# Calculated net spin moment per atom, mean nearest-neighbour distance, formation energy and density of crystals that contain iron

Here 18 crystals that contain iron are set out with their net spin moment per atom, mean nearest-neighbour distance, formation energy and density. None of these figures is measured: each was computed with LDA in the unnamed plane-wave code.

| crystal | net moment per atom (μB) | mean nearest-neighbour distance (Å) | formation energy (eV/atom) | density (g/cm³) |
|---|---|---|---|---|
| FeIr (R-3m) | 0.00 | 2.57 | -0.0528 | 16.640 |
| Fe2CoNi5Pt4 (Pmm2) | 1.02 | 2.53 | -0.0914 | 14.437 |
| MnFeNiPt (P4mm) | 0.00 | 2.48 | -0.0566 | 12.765 |
| Fe3NiPtRu (P3m1) | 1.09 | 2.38 | 0.0962 | 12.297 |
| FeNiPt2Si2 (R-3m) | 0.51 | 2.40 | -0.2632 | 11.004 |
| Fe2Co3Ni3 (P-4m2) | 1.42 | 2.42 | -0.0277 | 9.456 |
| Fe3CoNi8 (P2/m) | 1.20 | 2.42 | -0.0608 | 9.423 |
| Fe3ReGe8 (C222) | 0.28 | 2.49 | -0.1100 | 9.245 |
| Fe3CoB2 (Fmm2) | 0.86 | 2.08 | -0.4047 | 8.320 |
| MnFe3Ge8 (C222) | 0.33 | 2.46 | -0.1635 | 8.299 |
| CrFe3Ge8 (C222) | 0.29 | 2.47 | -0.1310 | 8.182 |
| GaFe2BiO6 (R3) | 0.60 | 1.94 | -1.5576 | 7.830 |
| Fe3Ni3Se8 (C2/m) | 0.12 | 2.33 | -0.3422 | 7.620 |
| Mn2FeCoB4 (Pm) | 0.57 | 1.94 | -0.4929 | 7.287 |
| Fe2CuSe4 (spinel) | 0.15 | 2.31 | -0.3163 | 7.018 |
| YFe2CoH6 (Amm2) | 0.21 | 1.67 | -0.2302 | 6.326 |
| FeNiS2 (Fd-3m) | 0.56 | 2.31 | -0.3335 | 5.898 |
| RbVFeO6 (Imma) | 0.23 | 1.92 | -1.8275 | 4.338 |

Averaged over the 6 crystals that contain cobalt, the net spin moment per atom comes to 0.88 μB, compared with 0.35 μB for the rest. The density does not follow the net spin moment per atom in any obvious way here.